# The minimum direct gap, ionisation energy and electron affinity of films with (11-20) faces, as calculated

Below are the minimum direct gap, ionisation energy and electron affinity of 10 films with (11-20) faces, all calculated with PBEsol in GPAW. For the geometries, I used structures relaxed with r2SCAN.

| crystal | crystal structure | film | minimum direct gap (eV) | ionisation energy (eV) | electron affinity (eV) |
|---|---|---|---|---|---|
| ZnHgSeS(11-20) | R3m | 8.1 Å | 1.2 | 5.707 | 4.5 |
| Ga3InSb2As2(11-20) | P3m1 | 6.4 Å | 0.5 | 4.909 | 4.5 |
| ZnCdO2(11-20) | P3m1 | 5.1 Å | 1.1 | 5.804 | 4.7 |
| Hg2TeS(11-20) | R3m | 8.8 Å | 0.8 | 5.197 | 4.4 |
| HgPbS2(11-20) | R3m | 6.1 Å | 1.5 | 5.356 | 4.0 |
| Ca3SeS2(11-20) | P-6m2 | 6.0 Å | 1.9 | 4.360 | 2.6 |
| LaCuO2(11-20) | R-3m | 9.6 Å | 1.9 | 3.431 | 1.5 |
| Cd2TeSe(11-20) | P3m1 | 8.9 Å | 1.5 | 5.619 | 4.1 |
| AlSb(11-20) | wurtzite | 4.4 Å | 1.6 | 5.371 | 3.9 |
| Hg2SeS(11-20) | P3m1 | 8.5 Å | 0.9 | 5.495 | 4.6 |

On the whole, the minimum direct gap falls as the electron affinity rises in this table. Compare ZnCdO2(11-20) with Ga3InSb2As2(11-20). The electron affinity of ZnCdO2(11-20) is larger (4.7 eV against 4.5 eV), and still its minimum direct gap of 1.1 eV is larger than that of Ga3InSb2As2(11-20), which is 0.5 eV. ZnCdO2(11-20) has the largest electron affinity in the table, at 4.7 eV, and LaCuO2(11-20) the smallest, at 1.5 eV.